The table below lists the maximum shift of a host atom, outward shift of the neighbours and defect formation energy of 14 barium vacancies. All values were calculated with SevenNet-0 in SevenNet.

| crystal | crystal structure | defect | max. shift of a host atom (Å) | mean outward shift of neighbours (Å) | defect formation energy (eV) |
|---|---|---|---|---|---|
| Ba2CuBrO2 | R-3m | Ba vacancy, cell of 23 atoms | 0.374 | 0.4 | 5.304 |
| Ba2CuO2F | R-3m | Ba vacancy, cell of 41 atoms | 0.379 | 0.3 | 4.802 |
| BaO2 | Immm | Ba vacancy, −1.6% biaxial strain in the (100) plane, cell of 23 atoms | 0.301 | 0.2 | -0.189 |
| BaZrO3 | cubic perovskite | Ba vacancy, cell of 39 atoms | 0.121 | 0.1 | 7.649 |
| Ba2TiPbO6 | P4mm | Ba vacancy, cell of 29 atoms | 0.186 | 0.1 | 7.878 |
| Ba2TaBiO6 | I4/m | Ba vacancy, cell of 29 atoms | 0.564 | 0.1 | 6.171 |
| Ba2ZrSnO6 | P4/mmm | Ba vacancy, cell of 29 atoms | 0.150 | 0.1 | 8.007 |
| Ba3HfPb2O9 | P4/mmm | Ba vacancy (site 1 of 2), cell of 29 atoms | 0.212 | 0.1 | 8.181 |
| Ba3ZrSnO7 | I4mm | Ba vacancy (site 1 of 3), cell of 23 atoms | 0.132 | 0.1 | 7.699 |
| BaTiO3 | P4mm | Ba vacancy, cell of 29 atoms | 0.106 | 0.1 | 8.140 |
| BaSrTi2O6 | I4mm | Ba vacancy, cell of 39 atoms | 0.082 | 0.0 | 7.843 |
| Ba3Ti2TaO9 | P4/mmm | Ba vacancy (site 1 of 2), cell of 29 atoms | 0.201 | 0.0 | 3.460 |
| BaAgAs | P6_3/mmc | Ba vacancy, cell of 23 atoms | 0.081 | 0.0 | 3.129 |
| BaGa6Ag | P4/mmm | Ba vacancy, cell of 31 atoms | 0.078 | 0.0 | 2.467 |

The defect formation energy does not follow the outward shift of the neighbours in any clear way for these crystals. Averaged over the 3 crystals that contain zirconium, the defect formation energy is 7.785 eV. Over all the others, it is 5.199 eV.

We treat every defect as neutral, with energies given for atoms exchanged with the pure elements.